In this table, 7 point defects in crystals that contain aluminium appear with their maximum atomic spin moment and maximum gap near the Fermi level. None of the numbers were measured. All were calculated with PBEsol in Quantum ESPRESSO.

| crystal | crystal structure | defect | max. spin moment of an atom (μB) | max. gap near the Fermi level (eV) |
|---|---|---|---|---|
| AlGa3O6 | R3 | Ga vacancy (site 2 of 3), cell of 39 atoms | 0.383 | 3.1 |
| Al3GaO6 | R3 | 8.33% Sn | 0.133 | 3.2 |
| NbAlO4 | Pnc2 | Nb-on-Al antisite, cell of 48 atoms | 0.374 | 2.8 |
| GaAlN2 | Pmn2_1 | Fe-doped, cell of 32 atoms | 3.416 | 1.1 |
| Al6GaN7 | R3m | 5.56% Hg | 0.197 | 2.5 |
| GaAl3N4 | P-42m | Al vacancy (site 1 of 2), −3% biaxial strain in the (001) plane, cell of 31 atoms | 0.440 | 2.4 |
| Al2GaInO6 | R3 | 8.33% N | 0.526 | 2.0 |

- On the whole, maximum gap near the Fermi level and maximum atomic spin moment move in opposite directions: where the maximum gap near the Fermi level is larger, the maximum atomic spin moment tends to be smaller.
- Not every pair follows this. The Ga vacancy in AlGa3O6 has a larger maximum gap near the Fermi level than Al6GaN7 with 5.56% Hg, 3.1 eV against 2.5 eV, yet its maximum atomic spin moment is larger: 0.383 μB against 0.197 μB.
- For the crystals that contain oxygen, 4 in number, the mean maximum atomic spin moment is 0.354 μB. The rest come to 1.351 μB.
- The largest maximum atomic spin moment in the table belongs to Fe-doped GaAlN2, at 3.416 μB, and the smallest to Al3GaO6 with 8.33% Sn, at 0.133 μB.